Table of calculated ionisation energy, electron affinity, band gap and surface energy: films with (11-20) faces that contain tellurium

Listed below are the ionisation energy, electron affinity, band gap and surface energy of 13 films with (11-20) faces that contain tellurium, as calculated with r2SCAN in the unnamed code.

| crystal | crystal structure | film | ionisation energy (eV) | electron affinity (eV) | band gap (eV) | surface energy (J/m²) |
|---|---|---|---|---|---|---|
| GaBiTeO6(11-20) | P312 | 10.4 Å | 7.31 | 4.736 | 2.6 | 1.15 |
| ZnBe3Te2S2(11-20) | R3m | 3.8 Å | 6.24 | 2.637 | 3.6 | 0.28 |
| Cd5TeSeS3(11-20) | R3m | 8.5 Å | 5.90 | 4.102 | 1.8 | 0.33 |
| Cd2TeSe(11-20) | P3m1 | 9.1 Å | 5.85 | 3.919 | 1.9 | 0.24 |
| Zn4HgTe2Se3(11-20) | R3m | 4.2 Å | 5.78 | 3.288 | 2.5 | 0.20 |
| CdHgTeSe(11-20) | P3m1 | 4.6 Å | 5.73 | 3.669 | 2.1 | 0.16 |
| MgTe(11-20) | NiAs type | 6.3 Å | 5.66 | 4.207 | 1.5 | 0.51 |
| MgZn2Cd2Te5(11-20) | R3m | 6.7 Å | 5.57 | 3.424 | 2.1 | 0.31 |
| MgZn4Te5(11-20) | R3m | 6.5 Å | 5.54 | 3.490 | 2.1 | 0.34 |
| HgZnTe2(11-20) | R3m | 8.9 Å | 5.33 | 3.905 | 1.4 | 0.19 |
| Cd4TeS3(11-20) | R-3m | 7.8 Å | 5.25 | 4.623 | 0.6 | 0.51 |
| ZnTe(11-20) | P6_422 | 5.0 Å | 5.09 | 3.703 | 1.4 | 0.38 |
| SnPbTeS(11-20) | R3m | 6.6 Å | 4.51 | 3.948 | 0.6 | 0.37 |

The electron affinity is largest for GaBiTeO6(11-20) (4.736 eV) and smallest for ZnBe3Te2S2(11-20) (2.637 eV). Crystals with a larger electron affinity tend to have a higher surface energy as well. An exception to this tendency is provided by Cd2TeSe(11-20) and MgZn4Te5(11-20): Cd2TeSe(11-20) has the larger electron affinity of the two (3.919 eV against 3.490 eV), yet its surface energy (0.24 J/m²) is lower than that of MgZn4Te5(11-20) (0.34 J/m²). A mean electron affinity of 3.408 eV is obtained for the 6 crystals that contain zinc, and one of 4.172 eV for the rest.